The table lists the density, maximum zone-centre phonon frequency without LO shift and minimum optical phonon frequency of 11 crystals of space group P2_13, calculated with PBEsol in VASP. Mean atomic masses are given for reference and follow from the formulae.

```
crystal  density (g/cm³)  mean atomic mass (u)  max. phonon at Γ, no LO shift (cm⁻¹)  min. optical phonon at Γ (cm⁻¹)
NiSi                 6.5                    43                                385.49                           116.96
CoSi                 6.8                    44                                440.83                           203.22
AlCu                 5.6                    45                                339.05                            80.71
NiAsS                6.2                    55                                329.08                           120.29
CoSbS                7.4                    71                                350.24                           113.04
PdAsS                6.8                    71                                322.67                            99.10
RuGe                10.2                    87                                301.54                           118.95
IrSbS               10.5                   115                                356.23                           105.59
CaPt                 9.3                   118                                227.70                           -28.19
IrSbSe              11.0                   131                                236.98                            99.18
IrSbTe              11.2                   147                                206.31                            90.66
```

The highest maximum zone-centre phonon frequency without LO shift belongs to CoSi and the lowest maximum zone-centre phonon frequency without LO shift to IrSbTe. Where the maximum zone-centre phonon frequency without LO shift is higher, the mean atomic mass is mostly lower. For IrSbS and NiAsS the order is different: IrSbS has the higher maximum zone-centre phonon frequency without LO shift (356.23 cm⁻¹ versus 329.08 cm⁻¹), while its mean atomic mass (115 u) is higher than that of NiAsS (55 u). Averaged over the 3 crystals that contain iridium, the maximum zone-centre phonon frequency without LO shift is 266.51 cm⁻¹. The remaining crystals average 337.07 cm⁻¹. The table gives phonon frequencies. Imaginary frequencies appear as negative values and show that the structure is not stable in this form.